For 9 films with (10-10) faces, density of states near the Fermi level and surface energy were computed using PBE in VASP 6.6.1, and the results are collected below.

```
crystal          crystal structure    film  DOS within 0.2 eV of the Fermi level (states/eV per atom)  surface energy (J/m²)
Pd6SiGe2(10-10)              P-62m   5.8 Å                                                       0.36                   1.22
K(10-10)                  P6_3/mmc  16.3 Å                                                       0.81                   0.11
Nb2AlC(10-10)             P6_3/mmc   8.1 Å                                                       0.67                   2.77
CuAuSn2(10-10)               P-3m1  14.9 Å                                                       0.42                   0.61
V2AlC(10-10)              P6_3/mmc  12.6 Å                                                       0.75                   3.04
Pd2Si(10-10)                 P-62m   5.7 Å                                                       0.32                   1.41
LiC6(10-10)                 P6/mmm   7.5 Å                                                       0.30                   3.64
NbAl2Ru3(10-10)              P-3m1  15.0 Å                                                       0.57                   2.51
Nb2C(10-10)              CdI2 type  13.6 Å                                                       0.65                   3.04
```

No clear relation between density of states near the Fermi level and surface energy shows up in this table.